# Calculated volume per atom and density of states near the Fermi level of crystals of space group R3m

For 10 crystals of space group R3m, I calculated the volume per atom and density of states near the Fermi level with PBEsol as implemented in VASP. The results are collected in the following table. Unlike the other columns, the mean atomic mass was not calculated but obtained from the formula.

```
crystal      mean atomic mass (u)  volume per atom (Å³)  DOS within 0.2 eV of the Fermi level (states/eV per atom)
SiGe2C2                      39.5                13.053                                                      0.252
Be3PbSe2S2                   57.0                18.945                                                      0.165
CoNi2Cu                      60.0                10.592                                                      1.030
TiNbPb2O6                    65.1                12.641                                                      0.264
Ni2CuRu                      70.5                11.549                                                      1.313
In2Ni3PBr                    73.8                16.337                                                      0.464
Si3Ge3Pb2C2                  74.1                19.285                                                      0.223
AlCu2Pt                      87.3                12.902                                                      0.245
BaTiNi2Sb2                   91.0                21.930                                                      0.431
Ga2In2Sb3P                   95.7                29.379                                                      0.091
```

- As a rule, though with some exceptions, I find a lower density of states near the Fermi level for crystals whose volume per atom is larger.
- This does not hold for BaTiNi2Sb2 and AlCu2Pt. Although the volume per atom of BaTiNi2Sb2 is larger (21.930 Å³ compared with 12.902 Å³), its density of states near the Fermi level of 0.431 states/eV per atom is higher than the 0.245 states/eV per atom of AlCu2Pt.
- Of the crystals in the table, Ga2In2Sb3P has the largest volume per atom (29.379 Å³) and CoNi2Cu the smallest (10.592 Å³).